## Computed band gaps for crystals of space group P4/mmm

For this table we took 10 crystals of space group P4/mmm and ran G0W0@PBE calculations in ABINIT 10.8.3 to get their band gaps. The structures we used had already been relaxed with PBE, a different method from the one used here. The mean atomic mass was simply worked out from each formula and was not part of the calculated results.

```
crystal    band gap (eV)  mean atomic mass (u)
NaLaPI             0.429                  79.9
YAlN2              0.629                  36.0
Ag2BrCl            1.944                  82.8
MgZnO2             2.897                  30.4
CsPbBr2Cl          2.910                 107.1
Tl2BrCl            3.273                 131.0
Sr2SeS             3.756                  71.6
CsTlI2             4.073                 147.8
RbKH2              5.294                  31.6
SrCaF4            10.027                  33.9
```

Between mean atomic mass and band gap we found no clear relation in this table. SrCaF4 stood out with the largest band gap of the set, 10.027 eV, and NaLaPI with the smallest band gap, 0.429 eV.